Results for crystals of space group C2/m that contain sulfur: formation energy, volume per atom and density

This table contains 9 crystals of space group C2/m that contain sulfur together with their formation energy, volume per atom and density. None of the values were taken from elsewhere, since I calculated all of them with PBEsol in GPAW 26.7.0.

| crystal | formation energy (eV/atom) | volume per atom (Å³) | density (g/cm³) |
|---|---|---|---|
| NaLi2Y3S6 | -1.913 | 20.483 | 3.35 |
| ZrTiS4 | -1.336 | 21.064 | 3.51 |
| Ge4TeSeS2 | -0.211 | 21.153 | 5.51 |
| Ge7Se5S2 | -0.259 | 20.731 | 5.53 |
| Sn7Se5S2 | -0.443 | 25.441 | 6.01 |
| Ge6Te3Se2S | -0.166 | 23.002 | 6.07 |
| Sn2Pb3S5 | -0.516 | 24.803 | 6.82 |
| Cd6Te2Se3S | -0.390 | 23.400 | 7.09 |
| Pb7Se5S2 | -0.535 | 27.504 | 8.23 |

I also checked whether the density depends on the formation energy, but the values in the table show no clear link. The formation energy decreases steadily through the series Ge7Se5S2 -0.259 eV/atom, Sn7Se5S2 -0.443 eV/atom, Pb7Se5S2 -0.535 eV/atom, in which one element is swapped for the next heavier one in the same group. At the top of the range for formation energy is Ge6Te3Se2S with -0.166 eV/atom, and at the bottom is NaLi2Y3S6 with -1.913 eV/atom.